# Results: electron affinity and energy above the bulk of sheets that contain oxygen

Listed below are 8 sheets that contain oxygen and their electron affinity and energy above the bulk, each computed in the unnamed plane-wave code with PBE+D3(BJ).

```
crystal	form	electron affinity (eV)	energy above the bulk (J/m²)
LiHO	5 layers	1.038	0.48
AlHO2	single layer	1.437	1.06
ZnH2O2	3 layers	1.505	0.60
PbO	3 layers	2.486	0.41
Sn2PbO3	2 layers	3.064	0.51
NbI2O	2 layers	4.425	0.30
Au2SO4	4 layers	4.509	0.33
NiO2	3 layers	6.964	0.34
```

The energies above the bulk range from 0.30 J/m² for NbI2O to 1.06 J/m² for AlHO2. In general, the energy above the bulk is lower where the electron affinity is larger.

This does not hold for ZnH2O2 compared with LiHO. With a larger electron affinity, 1.505 eV versus 1.038 eV, ZnH2O2 nonetheless has a higher energy above the bulk, 0.60 J/m² versus 0.48 J/m². The 3 crystals that contain hydrogen have a mean energy above the bulk of 0.71 J/m², against 0.38 J/m² for the rest.